# Computed band gaps across crystals of space group P3m1 that contain nitrogen

This table holds calculated band gaps for 8 crystals of space group P3m1 that contain nitrogen. The method was rSCAN, and the program was GPAW. The input structures had been relaxed with PBE first. The column of mean atomic mass needs no calculation. The formula fixes it.

```
crystal	mean atomic mass (u)	band gap (eV)
AlBN2	16.5	4.857
Al4GaBN6	22.7	4.015
GaAlN2	31.2	3.318
ScBN2	20.9	2.411
AlGaInN3	42.3	1.114
Ga2PN	46.1	0.000
Hf5NbC3N3	88.6	0.000
AlGaAsN	46.4	0.000
```

Mean band gap: 3.761 eV for the 3 crystals that contain boron, 0.886 eV for the others. In most cases, where the mean atomic mass is higher, the band gap is smaller. Not all pairs follow the trend. Al4GaBN6 has a higher mean atomic mass than ScBN2 (22.7 u vs. 20.9 u). Its band gap is larger, though: 4.015 eV vs. 2.411 eV.